Density of states near the Fermi level and outward shift of the neighbours for point defects in crystals that contain molybdenum

Below are density of states near the Fermi level and outward shift of the neighbours for 9 point defects in crystals that contain molybdenum. The values were computed with PBE, using VASP.

```
crystal      crystal structure                                                                              defect  DOS within 0.4 eV of the Fermi level (states/eV per atom)  mean outward shift of neighbours (Å)
Ni2RuMo3Si3               P3m1                         Ru-on-Ni antisite (next to 5 Mo and 3 Si), cell of 36 atoms                                                        0.5                                  0.08
TaMoN2                   P-3m1                                                        Mo vacancy, cell of 35 atoms                                                        0.3                                  0.05
WMoN2                     Pmm2                                                        Mo vacancy, cell of 31 atoms                                                        0.5                                  0.04
NbW2Mo                    C2/m                                                 Nb-on-Mo antisite, cell of 32 atoms                                                        0.5                                  0.02
Re2MoO9                   Cmmm                                                 Mo-on-Re antisite, cell of 24 atoms                                                        0.2                                  0.01
Ta2WMoN4                 P-6m2                                                  Ta-on-W antisite, cell of 32 atoms                                                        0.3                                  0.01
MoN                   P6_3/mmc  Mo vacancy (site 2 of 2), −1% biaxial strain in the (0001) plane, cell of 31 atoms                                                        0.4                                  0.00
MoP                    WC type                                                  P-on-Mo antisite, cell of 36 atoms                                                        0.4                                 -0.01
W3Mo5                     Pmmm                                          Mo vacancy (site 2 of 4), cell of 31 atoms                                                        0.6                                 -0.02
```

Outward shift of the neighbours ranges from -0.02 Å for the Mo vacancy in W3Mo5 to 0.08 Å for the Ru-on-Ni antisite in Ni2RuMo3Si3. Density of states near the Fermi level and outward shift of the neighbours show no clear relation in this table.